On the band gap and mean nearest-neighbour distance of crystals that contain sulfur

Calculations with SIESTA at the vdW-DF level furnish the band gap and mean nearest-neighbour distance of the 9 crystals that contain sulfur collected in the following table.

```
crystal          band gap (eV)  mean nearest-neighbour distance (Å)
KPH2SO3 (Cm)             4.488                               1.5118
Li4GeS4 (Cmcm)           1.843                               2.3637
LaSO (Cmce)              1.527                               2.3463
HfS2 (Pca2_1)            1.300                               2.5543
Zr3HfS8 (P-4m2)          0.925                               2.5625
MoSBr (F-43m)            0.845                               2.5370
Ba3WS6 (Fm-3m)           0.157                               2.7361
Nb3S4 (P6_3/m)           0.000                               2.5141
ZrSiS (P4/nmm)           0.000                               2.6582
```

In most cases, the crystal with the larger band gap of a given pair is the one with the smaller mean nearest-neighbour distance. Compare Zr3HfS8 with Nb3S4. With 0.925 eV against 0.000 eV, Zr3HfS8 has a larger band gap, yet its mean nearest-neighbour distance of 2.5625 Å is larger than the 2.5141 Å of Nb3S4.